## Table of calculated transverse speed of sound, band gap, Young's modulus and elastic constant C11: crystals that contain oxygen

For 7 crystals that contain oxygen, the transverse speed of sound, band gap, Young's modulus and elastic constant C11 were calculated with r2SCAN, using the unnamed code. The results are given in the table below.

<table>
<tr><th>crystal</th><th>structure</th><th>transverse speed of sound (km/s)</th><th>band gap (eV)</th><th>Young's modulus (GPa)</th><th>C11 (GPa)</th></tr>
<tr><td>SrTiO3</td><td>I4/mcm</td><td>4.5</td><td>2.3</td><td>258.41</td><td>333.79</td></tr>
<tr><td>BaCaSn2O6</td><td>P4/mmm</td><td>3.9</td><td>2.1</td><td>238.91</td><td>307.52</td></tr>
<tr><td>AlInO3</td><td>R-3c</td><td>3.5</td><td>2.8</td><td>211.39</td><td>347.01</td></tr>
<tr><td>ZrGeO4</td><td>I-4m2</td><td>3.4</td><td>3.7</td><td>159.65</td><td>317.31</td></tr>
<tr><td>GaCuO2</td><td>R-3m</td><td>3.3</td><td>1.3</td><td>177.23</td><td>261.15</td></tr>
<tr><td>SiGeO4</td><td>I-4</td><td>2.9</td><td>5.6</td><td>57.89</td><td>72.97</td></tr>
<tr><td>ZnO</td><td>zinc blende</td><td>2.7</td><td>1.1</td><td>112.89</td><td>176.38</td></tr>
</table>

At the upper end of the transverse speed of sound values is SrTiO3, with 4.5 km/s. At the lower end is ZnO, with 2.7 km/s. The Young's modulus and the transverse speed of sound mostly move in the same direction. A crystal with a higher Young's modulus usually also has a higher transverse speed of sound. Compare GaCuO2 and ZrGeO4: the Young's modulus is higher for GaCuO2 (177.23 GPa as opposed to 159.65 GPa), yet the transverse speed of sound of GaCuO2 is lower, at 3.3 km/s against 3.4 km/s.